We calculate the change in volume per atom and distance to the site's neighbours of 10 point defects in crystals that contain silicon with PET-OMat-S+D3(BJ), using UPET, and collect the results below.

| crystal | crystal structure | defect | change in volume (%) | mean distance to neighbours (Å) |
|---|---|---|---|---|
| YSiTe3 | P-31m | Cl-doped, cell of 30 atoms | −0.6 | 2.67 |
| CsRbSiAs2 | Ima2 | Sn-doped, cell of 30 atoms | 2.3 | 2.62 |
| SiPBr | Ima2 | Te-doped, cell of 30 atoms | −0.3 | 2.55 |
| SiS2 | Ibam | Sn-doped, cell of 48 atoms | 1.4 | 2.40 |
| SiGe3O8 | C2/m | 16.7% Bi | 7.5 | 2.14 |
| ZrSiC2 | P3m1 | 16.7% Nb | −1.3 | 2.07 |
| Si3GeO8 | Cmmm | Al-doped, cell of 48 atoms | 0.0 | 1.88 |
| HfSiO4 | I4_1/amd | Ir-doped, cell of 48 atoms | 2.0 | 1.87 |
| Si2GeN4 | Pm | 4.17% C | 0.6 | 1.80 |
| In2Si2O7 | C2/m | 14.3% N | 1.3 | 1.68 |

The distance to the site's neighbours ranges from 1.68 Å for In2Si2O7 with 14.3% N up to 2.67 Å for Cl-doped YSiTe3. These results do not tie the distance to the site's neighbours to the change in volume per atom in any consistent way. The mean distance to the site's neighbours is 1.89 Å over the 4 crystals that contain oxygen and 2.35 Å over the others.